The table collects calculated minimum direct gap and mean nearest-neighbour distance for 6 crystals that contain germanium. The method was rSCAN, and the program VASP. The column for mean atomic mass is included for comparison. It is fixed by the formula rather than obtained from the calculations.

| crystal | structure | mean atomic mass (u) | minimum direct gap (eV) | mean nearest-neighbour distance (Å) |
|---|---|---|---|---|
| TiGe | zinc blende | 60 | 0.45 | 2.52 |
| Ba2GeSnO6 | P4/mmm | 56 | 1.08 | 2.13 |
| TaAlGe2O6 | P4/mmm | 45 | 1.56 | 2.01 |
| CdGeO3 | R-3c | 47 | 1.75 | 1.97 |
| ZrGeO4 | R-3m | 38 | 2.55 | 2.03 |
| Si3Ge2SnN8 | C2 | 33 | 2.98 | 1.77 |

The mean nearest-neighbour distance ranges from 1.77 Å for Si3Ge2SnN8 to 2.52 Å for TiGe. There is a tendency for mean nearest-neighbour distance and minimum direct gap to run in opposite directions: a larger mean nearest-neighbour distance generally comes with a smaller minimum direct gap. Not every pair fits, however. For ZrGeO4 and TaAlGe2O6 the mean nearest-neighbour distance is 2.03 Å and 2.01 Å, and the minimum direct gap is 2.55 eV and 1.56 eV, so the larger mean nearest-neighbour distance here goes with the larger minimum direct gap.

It should be borne in mind that such calculations say nothing about whether each of these crystals can be prepared. Some are known only on paper.